**Point defects in crystals that contain fluorine: gap between filled and empty levels and maximum atomic spin moment**

Below are 9 point defects in crystals that contain fluorine. For each, the table gives gap between filled and empty levels and maximum atomic spin moment, calculated with r2SCAN+rVV10 in the unnamed code. The geometry was not relaxed here. That step used PBEsol beforehand.

\begin{tabular}{lrrrr}
\hline
crystal & crystal structure & defect & gap between filled and empty levels (eV) & max. spin moment of an atom (μB) \\
\hline
MnNiF4 & Cmmm & Mn-on-Ni antisite, cell of 24 atoms & 1.83 & 4.14 \\
Fe2TeSO8F2 & C2 & Ni-doped, cell of 28 atoms & 0.92 & 3.91 \\
NiF2 & P4\_2/mnm & F interstitial, cell of 25 atoms & 0.22 & 1.93 \\
Nb2Ag2N3F3 & C2 & 12.5\% Co & 0.45 & 1.90 \\
KBe2BO3F2 & R32 & B vacancy, cell of 35 atoms & 1.35 & 0.80 \\
Na4CuPdF8 & P-1 & F vacancy (site 3 of 4), cell of 27 atoms & 0.23 & 0.76 \\
RbKAl2F8 & Cmmm & F interstitial, cell of 25 atoms & 1.84 & 0.59 \\
BaSrIClF2 & Pm & 25\% Te & 0.81 & 0.56 \\
PbClF & Pmmn & F interstitial, −2\% biaxial strain in the (100) plane, cell of 25 atoms & 0.38 & 0.35 \\
\hline
\end{tabular}

The Mn-on-Ni antisite in MnNiF4 has the largest maximum atomic spin moment in the table, at 4.14 μB. The F interstitial in PbClF has the smallest maximum atomic spin moment, at 0.35 μB. No clear link between maximum atomic spin moment and gap between filled and empty levels appears here.